Calculated outward shift of the neighbours, maximum atomic spin moment, maximum shift of a host atom and maximum gap near the Fermi level of indium vacancies

We calculated the outward shift of the neighbours, maximum atomic spin moment, maximum shift of a host atom and maximum gap near the Fermi level of 10 indium vacancies with PBEsol, using the unnamed plane-wave code, and collected the results in the table.

<table>
<tr><th>crystal</th><th>crystal structure</th><th>defect</th><th>mean outward shift of neighbours (Å)</th><th>max. spin moment of an atom (μB)</th><th>max. shift of a host atom (Å)</th><th>max. gap near the Fermi level (eV)</th></tr>
<tr><td>ZnIn2Se4</td><td>I-4</td><td>In vacancy (site 2 of 2), −1% biaxial strain in the (001) plane, cell of 34 atoms</td><td>−0.685</td><td>0.120</td><td>0.9</td><td>0.74</td></tr>
<tr><td>Ga2InP3</td><td>I-4m2</td><td>In vacancy, cell of 29 atoms</td><td>−0.358</td><td>0.090</td><td>0.4</td><td>0.91</td></tr>
<tr><td>Sc3Al3GaIn4BN12</td><td>P3</td><td>In vacancy (site 3 of 4), cell of 23 atoms</td><td>0.015</td><td>0.582</td><td>0.1</td><td>0.61</td></tr>
<tr><td>Al2GaInN4</td><td>P-42m</td><td>In vacancy, cell of 31 atoms</td><td>0.041</td><td>0.460</td><td>0.0</td><td>1.19</td></tr>
<tr><td>GaIn3O6</td><td>R3</td><td>In vacancy (site 1 of 3), cell of 39 atoms</td><td>0.150</td><td>0.363</td><td>0.2</td><td>1.38</td></tr>
<tr><td>GaInCu2O4</td><td>C2/m</td><td>In vacancy, cell of 31 atoms</td><td>0.156</td><td>0.242</td><td>0.2</td><td>0.88</td></tr>
<tr><td>ScInN2</td><td>P3m1</td><td>In vacancy, −2% biaxial strain in the (0001) plane, cell of 35 atoms</td><td>0.164</td><td>0.510</td><td>0.2</td><td>1.07</td></tr>
<tr><td>BaInBO3F2</td><td>P-62c</td><td>In vacancy, cell of 47 atoms</td><td>0.175</td><td>0.379</td><td>0.3</td><td>3.41</td></tr>
<tr><td>ZnIn2O4</td><td>spinel</td><td>In vacancy, cell of 27 atoms</td><td>0.176</td><td>0.377</td><td>0.2</td><td>1.08</td></tr>
<tr><td>ScIn2Cu3O6</td><td>C2/m</td><td>In vacancy, cell of 35 atoms</td><td>0.261</td><td>0.225</td><td>0.3</td><td>1.52</td></tr>
</table>

In most cases a crystal with a larger outward shift of the neighbours than another also has a larger maximum gap near the Fermi level. An exception is the In vacancy in GaInCu2O4: its outward shift of the neighbours is larger than that of the In vacancy in Al2GaInN4 (0.156 Å against 0.041 Å), yet its maximum gap near the Fermi level is smaller (0.88 eV against 1.19 eV).